### On the electron affinity and band gap of sheets that contain selenium

Listed below are the electron affinity and band gap of 11 sheets that contain selenium, each of them calculated at the LDA level with PySCF 2.15.1. Before these calculations were carried out, the crystal structures had been relaxed with a different method, PBE+D3(BJ).

| crystal | form | electron affinity (eV) | band gap (eV) |
|---|---|---|---|
| MoSe2 | 3 layers | 4.226 | 0.908 |
| As2Se3 | single layer | 4.397 | 0.714 |
| BiSbTe2Se | 2 layers | 4.753 | 0.425 |
| Cu2WSe2S2 | single layer | 4.012 | 1.619 |
| WSe2 | 5 layers | 3.829 | 0.955 |
| BiSbSe3 | turned 180°, Se over Se | 5.165 | 0.455 |
| GeSn2Se6 | 2 layers | 5.838 | 0.240 |
| HfSe2 | 5 layers | 5.257 | 0.477 |
| Bi2Te2Se | 2 layers | 4.799 | 0.496 |
| PtSe2 | parallel, Se over Pt | 4.691 | 0.639 |
| ZrSeS | turned 180°, S over Zr | 5.496 | 0.456 |

- The largest electron affinity in the table is found for GeSn2Se6, namely 5.838 eV, and the smallest for WSe2, namely 3.829 eV.
- Broadly speaking, the band gap falls as the electron affinity rises in this set, so that crystals with a larger electron affinity mostly show a smaller band gap.
- HfSe2 runs against this tendency: its electron affinity of 5.257 eV is larger than that of BiSbTe2Se (4.753 eV), yet its band gap, 0.477 eV, is larger than the 0.425 eV found for BiSbTe2Se.